**Density of states near the Fermi level, substitution energy and change in volume per atom of point defects in crystals that contain titanium**

For 12 point defects in crystals that contain titanium, this entry gives density of states near the Fermi level, substitution energy and change in volume per atom as obtained from PBEsol calculations in VASP 6.6.1.

| crystal | crystal structure | defect | DOS within 0.4 eV of the Fermi level (states/eV per atom) | substitution energy (eV) | change in volume (%) |
|---|---|---|---|---|---|
| TiBe12 | I4/mmm | Mg-doped, cell of 52 atoms | 0.191 | 2.4 | 1.02 |
| TiTaC2 | P4/mmm | Hf-doped, cell of 32 atoms | 0.294 | 0.0 | 1.24 |
| TiNiSi4 | R-3m | Co-doped, cell of 24 atoms | 0.315 | -0.5 | -0.28 |
| ZrHfTiN3 | P3m1 | P-doped, cell of 24 atoms | 0.345 | 3.2 | 4.62 |
| TiN | rock salt | Al-doped, cell of 32 atoms | 0.374 | 1.6 | -0.56 |
| TiSb2 | I4/mcm | As-doped, cell of 24 atoms | 0.407 | -0.1 | -1.30 |
| ZrTiH4 | C2/m | W-doped, cell of 24 atoms | 0.433 | 2.4 | -3.19 |
| Ti2InN | P6_3/mmc | Zn-doped, cell of 32 atoms | 0.492 | 0.1 | -1.05 |
| Ti2MoCN2 | P-6m2 | O-doped, cell of 24 atoms | 0.587 | -1.2 | 0.25 |
| HfTiC | Cmmm | Ag-doped, cell of 24 atoms | 0.594 | 2.7 | 0.25 |
| TiTaMo2 | Heusler | Hf-doped, cell of 32 atoms | 1.076 | 0.2 | 0.91 |
| Ti6AuIr | Pm-3 | Li-doped, cell of 32 atoms | 1.244 | 3.1 | 0.13 |

The change in volume per atom gives little guide to the density of states near the Fermi level here.

Each defect is neutral, and its energy assumes that atoms are exchanged with the pure elements.